Below: maximum gap near the Fermi level and substitution energy for 12 tantalum-doped crystals, as calculated with r2SCAN in GPAW.

```
crystal  crystal structure                      defect  max. gap near the Fermi level (eV)  substitution energy (eV)
ZrO2              P4_2/nmc  Ta-doped, cell of 24 atoms                               3.966                       3.5
Zr3GeO8              I-42m  Ta-doped, cell of 24 atoms                               3.768                       3.4
Cs2ZrI6              Fm-3m  Ta-doped, cell of 36 atoms                               1.549                       3.3
Ge                 diamond  Ta-doped, cell of 32 atoms                               0.354                       3.2
ZnO               wurtzite  Ta-doped, cell of 36 atoms                               1.156                       1.7
InP            zinc blende  Ta-doped, cell of 32 atoms                               0.842                       1.4
YNbO4                 C2/c  Ta-doped, cell of 24 atoms                               4.137                      -0.4
NbAlO4                C2/m  Ta-doped, cell of 36 atoms                               4.074                      -0.4
NbPO5               P4/nmm  Ta-doped, cell of 28 atoms                               3.726                      -0.4
KNbO3                  R3m  Ta-doped, cell of 35 atoms                               2.695                      -0.5
WMoO6               P4/nmm  Ta-doped, cell of 32 atoms                               0.522                      -1.4
HfSnO4               P-4m2  Ta-doped, cell of 24 atoms                               1.907                      -3.5
```

- The largest maximum gap near the Fermi level in the table was found for Ta-doped YNbO4, at 4.137 eV. The smallest maximum gap near the Fermi level was that of Ta-doped Ge, at 0.354 eV.
- The substitution energy and the maximum gap near the Fermi level did not follow each other in any clear way here.
- For the 9 crystals that contain oxygen, the mean maximum gap near the Fermi level came to 2.883 eV. For the remaining crystals it came to 0.915 eV.

Neutral defects only. Energies are for atoms exchanged with the pure elements.